For 10 crystals with the cubic perovskite structure, the table gives the density and volume per atom as obtained from PET-OMAD-S+D3(BJ) calculations carried out with UPET. Unlike the other columns, the mean atomic mass needs no calculation. It is fixed by the formula alone.

```json
[
  {"crystal": "BaZrO3", "density (g/cm³)": 6.4, "mean atomic mass (u)": 55.3, "volume per atom (Å³)": 14.4},
  {"crystal": "SrTiO3", "density (g/cm³)": 5.3, "mean atomic mass (u)": 36.7, "volume per atom (Å³)": 11.5},
  {"crystal": "CsCdF3", "density (g/cm³)": 5.8, "mean atomic mass (u)": 60.5, "volume per atom (Å³)": 17.4},
  {"crystal": "CsPbBr3", "density (g/cm³)": 5.0, "mean atomic mass (u)": 116.0, "volume per atom (Å³)": 38.9},
  {"crystal": "KTaO3", "density (g/cm³)": 7.1, "mean atomic mass (u)": 53.6, "volume per atom (Å³)": 12.5},
  {"crystal": "CsPbCl3", "density (g/cm³)": 4.3, "mean atomic mass (u)": 89.3, "volume per atom (Å³)": 34.2},
  {"crystal": "BaSnO3", "density (g/cm³)": 7.3, "mean atomic mass (u)": 60.8, "volume per atom (Å³)": 13.8},
  {"crystal": "CaTiO3", "density (g/cm³)": 4.1, "mean atomic mass (u)": 27.2, "volume per atom (Å³)": 11.1},
  {"crystal": "SrZrO3", "density (g/cm³)": 5.5, "mean atomic mass (u)": 45.4, "volume per atom (Å³)": 13.8},
  {"crystal": "CsCdCl3", "density (g/cm³)": 4.3, "mean atomic mass (u)": 70.3, "volume per atom (Å³)": 27.3}
]
```

Of the crystals listed, CsPbBr3 has the largest volume per atom, 38.9 Å³, and CaTiO3 the smallest, 11.1 Å³. As a rule, though not always, a crystal with a larger volume per atom also has a higher mean atomic mass. BaZrO3 and BaSnO3 show that the rule can fail. The volume per atom is larger for BaZrO3 (14.4 Å³) than for BaSnO3 (13.8 Å³), whereas the mean atomic mass is lower for BaZrO3 (55.3 u) than for BaSnO3 (60.8 u).